Results for crystals with the fcc structure: density of states near the Fermi level, lattice parameter a and Fermi velocity

Calculated values of density of states near the Fermi level, lattice parameter a and Fermi velocity follow for 10 crystals with the fcc structure. Method: PW91. Program: VASP.

```
crystal  DOS within 0.2 eV of the Fermi level (states/eV per atom)  a (Å)  mean Fermi velocity (×10⁵ m/s)
Fe                                                           1.746  3.455                           3.613
Ni                                                           1.740  3.518                           2.696
Cu                                                           0.302  3.636                          10.980
Ru                                                           1.118  3.816                           6.666
Rh                                                           1.375  3.836                           5.845
Ir                                                           0.965  3.885                           7.622
Pd                                                           2.230  3.945                           2.776
Pt                                                           1.909  3.980                           4.060
Au                                                           0.292  4.165                          13.298
Ca                                                           1.264  5.508                           3.622
```

The density of states near the Fermi level ranges from 0.292 states/eV per atom for Au to 2.230 states/eV per atom for Pd. Sorting by Fermi velocity roughly reverses the order by density of states near the Fermi level. A higher Fermi velocity mostly means a lower density of states near the Fermi level. The trend fails for Pt and Ni. Of the two, Pt has the higher Fermi velocity, at 4.060 ×10⁵ m/s against 2.696 ×10⁵ m/s. Yet its density of states near the Fermi level of 1.909 states/eV per atom is higher than the 1.740 states/eV per atom of Ni.